The table below lists 13 films that contain aluminium with their electron affinity, ionisation energy and band gap, all calculated with HSE06@PBE in GPAW. The geometries come from an earlier relaxation with PBE.

```
crystal          crystal structure                     film  electron affinity (eV)  ionisation energy (eV)  band gap (eV)
Al2Ga2PN3(110)                Fmm2                   11.9 Å                    3.38                    5.10          1.721
AlGaInAs3(010)                Imm2                   10.4 Å                    3.90                    5.32          1.422
Al2InAs3(11-20)               P3m1                    8.3 Å                    3.77                    5.60          1.830
AlAs(110)              zinc blende                   16.2 Å                    4.05                    5.73          1.676
AlIn5N6(10-10)                P31m                    5.3 Å                    4.65                    5.83          1.182
AlBPN(11-20)                  P3m1                    4.8 Å                    3.63                    5.96          2.322
Al2AsP(11-20)                 P3m1                    9.9 Å                    3.62                    5.97          2.350
Al2Ga2AsP3(010)                 Cm                    5.9 Å                    4.30                    6.06          1.765
Al4GaAs2P3(100)               Imm2                    4.0 Å                    3.44                    6.25          2.818
AlGa2N3(010)                  Imm2                    9.5 Å                    3.57                    6.75          3.184
Al3InO6(100)                     –  12 Å, In at the surface                    3.11                    7.74          4.638
Al4GeO8(001)                  C2/m                   15.2 Å                    4.30                    7.94          3.641
AlGaO3(11-20)                  R-3                    9.9 Å                    4.53                    8.41          3.884
```

Broadly speaking, the crystals whose ionisation energy is higher are also the ones whose band gap is larger. The trend does not hold for AlIn5N6(10-10) and Al2Ga2PN3(110). The ionisation energy is 5.83 eV for AlIn5N6(10-10) and 5.10 eV for Al2Ga2PN3(110), while the band gap is 1.182 eV for AlIn5N6(10-10), which is smaller than the 1.721 eV of Al2Ga2PN3(110).

Of all the crystals listed, Al3InO6(100) has the largest band gap at 4.638 eV, while AlIn5N6(10-10) has the smallest at 1.182 eV. The mean band gap is 4.054 eV for the group of 3 crystals that contain oxygen, against 2.027 eV outside that group.